# Shear modulus and linear thermal expansion coefficient at 300 K of crystals of two elements

The following table gives calculated shear modulus and linear thermal expansion coefficient at 300 K for 9 crystals of two elements. The calculations used LDA and were carried out with VASP.

| crystal | structure | shear modulus (GPa) | linear thermal expansion at 300 K (×10⁻⁶/K) |
|---|---|---|---|
| Be5Pd | F-43m | 146 | 10.4 |
| NiSi2 | fluorite | 54 | 9.7 |
| BaH2 | fluorite | 18 | 8.5 |
| MgB2 | P6/mmm | 131 | 8.0 |
| BeSe | zinc blende | 56 | 6.5 |
| AlN | rock salt | 240 | 6.5 |
| GaAs | zinc blende | 46 | 5.8 |
| MgO | zinc blende | 47 | 4.6 |
| BAs | zinc blende | 132 | 3.8 |

These data do not suggest a clear dependence of the shear modulus on the linear thermal expansion coefficient at 300 K. Values of the shear modulus lie between 18 GPa, for BaH2, and 240 GPa, for AlN.